Values of minimum direct gaps obtained for crystals that contain silicon

The following table contains the minimum direct gaps of 12 crystals that contain silicon. These values were obtained by calculation with PBE+D2, run in Quantum ESPRESSO 7.5. These calculations were based on structures that had earlier been relaxed with PBEsol. The mean atomic mass given in the table was not a result of the calculations but followed from the chemical formula.

```
crystal      structure  mean atomic mass (u)  minimum direct gap (eV)
SiO2            P3_221                 20.03                      6.1
SiO2          P4_32_12                 20.03                      5.6
Mg2SiSnN4          I-4                 31.43                      2.5
ZnGa6SiN8        P-42m                 38.99                      1.7
SiGe       zinc blende                 50.36                      1.6
Si5Ge             Imm2                 35.51                      1.0
SiGe                Cm                 50.36                      0.7
Si7Ge5            P3m1                 46.65                      0.5
SiGe          wurtzite                 50.36                      0.4
MoSiSn          P3_212                 80.92                      0.4
RuSi             P2_13                 64.58                      0.3
SiGe7            P-43m                 67.06                      0.3
```

On the whole, where the mean atomic mass was higher, the minimum direct gap was smaller. Compared with Si7Ge5, SiGe (zinc blende) had a higher mean atomic mass, 50.36 u against 46.65 u, and yet a larger minimum direct gap, 1.6 eV against 0.5 eV, contrary to the tendency. Averaged over the 6 crystals that contain germanium, the minimum direct gap was 0.8 eV, and over the remaining ones 2.8 eV.